## Summary of minimum direct gap and effective hole mass for crystals that contain zinc

Calculations with optPBE-vdW in VASP 6.6.1 gave the minimum direct gap and effective hole mass listed here for 6 crystals that contain zinc.

\begin{tabular}{lrr}
\hline
crystal & minimum direct gap (eV) & hole mass (mₑ) \\
\hline
Zn2GaPN4 (I-4) & 2.78 & 1.047 \\
Mg2ZnCdO4 (P3m1) & 0.85 & 1.034 \\
Zn3Be2Se4S (I-4m2) & 1.82 & 0.356 \\
ZnBeTe2 (P3m1) & 1.73 & 0.302 \\
Zn2AlAgTe4 (I-42m) & 0.88 & 0.203 \\
Zn2AlAuTe4 (I-42m) & 0.51 & 0.145 \\
\hline
\end{tabular}

Of all entries, the effective hole mass was largest for Zn2GaPN4 (1.047 mₑ) and smallest for Zn2AlAuTe4 (0.145 mₑ). Crystals with a larger minimum direct gap mostly had a larger effective hole mass as well.

This did not hold for ZnBeTe2 and Mg2ZnCdO4. ZnBeTe2 had a larger minimum direct gap (1.73 eV, against 0.85 eV for Mg2ZnCdO4), and yet its effective hole mass was smaller: 0.302 mₑ against 1.034 mₑ. Averaged over the 3 crystals that contain tellurium, the effective hole mass was 0.217 mₑ, compared with 0.812 mₑ for the others.